The table below holds the band gap and Young's modulus of 7 crystals of space group I-4m2 that contain oxygen, obtained from LDA calculations performed in GPAW.

<table>
<tr><th>crystal</th><th>band gap (eV)</th><th>Young's modulus (GPa)</th></tr>
<tr><td>LuYV2O8</td><td>3.0</td><td>152</td></tr>
<tr><td>LaLuV2O8</td><td>2.9</td><td>124</td></tr>
<tr><td>Sc2SeO2</td><td>0.7</td><td>83</td></tr>
<tr><td>HfGeO4</td><td>3.1</td><td>170</td></tr>
<tr><td>ZrGeO4</td><td>3.2</td><td>159</td></tr>
<tr><td>ScTaO4</td><td>2.7</td><td>156</td></tr>
<tr><td>Lu2VPO8</td><td>3.2</td><td>176</td></tr>
</table>

Lu2VPO8 has the highest Young's modulus in the table at 176 GPa, while Sc2SeO2 has the lowest at 83 GPa. Crystals with a larger band gap tend to have a higher Young's modulus as well. The trend does not hold for LuYV2O8 and ScTaO4. Although the band gap of LuYV2O8 is larger (3.0 eV versus 2.7 eV), its Young's modulus, 152 GPa, is lower than that of ScTaO4, 156 GPa.